The mean nearest-neighbour distance and in-plane Young's modulus of single layers that contain sulfur

Calculations with UPET at the PET-OMat-S level furnish the mean nearest-neighbour distance and in-plane Young's modulus of the 13 single layers that contain sulfur collected in the following table.

```
crystal     mean nearest-neighbour distance (Å)  in-plane Young's modulus (N/m)
NbReS4                                    2.418                          112.62
Li3ScGa2S6                                2.365                           18.72
NbSnS4                                    2.515                           32.48
Pb2SeS                                    2.759                           33.86
WTeS                                      2.518                          103.18
AlGa5Se3S3                                2.414                           68.45
NbMoS4                                    2.434                           83.06
TiS2                                      2.430                           68.28
SnBiSbS4                                  2.790                           66.88
WMoS4                                     2.414                          119.09
Sn2SeS3                                   2.623                           60.02
Mo4Te4Se3S                                2.567                           82.03
HfS2                                      2.552                           72.33
```

At 119.09 N/m, the in-plane Young's modulus of WMoS4 is the highest in the table, whereas that of Li3ScGa2S6, at 18.72 N/m, is the lowest. One looks in vain here for a systematic link between the in-plane Young's modulus and the mean nearest-neighbour distance. For the other crystals the mean in-plane Young's modulus is 63.68 N/m, while for the 3 that contain molybdenum it is 94.73 N/m.